Crystals of space group Imma: lattice parameters a

We calculated lattice parameters a for 7 crystals of space group Imma with HSE06, using the unnamed plane-wave code, and put the results in the table below. Just to be clear, the mean atomic mass comes from the formula, not from the calculations.

| crystal | mean atomic mass (u) | a (Å) |
|---|---|---|
| VMoN | 53.6 | 4.062 |
| WMoN | 97.9 | 4.164 |
| NbCrMo | 80.3 | 4.952 |
| TiMoN | 52.6 | 4.136 |
| Y2Cu2SeSO2 | 56.0 | 5.435 |
| PbZrO3 | 69.3 | 5.845 |
| SrZrO3 | 45.4 | 5.815 |

- The largest lattice parameter a in the table belongs to PbZrO3, at 5.845 Å, and the smallest to VMoN, at 4.062 Å.
- If you try to line up mean atomic mass against lattice parameter a here, no pattern really shows up.
- The 3 crystals that contain nitrogen have a mean lattice parameter a of 4.121 Å, the rest 5.512 Å.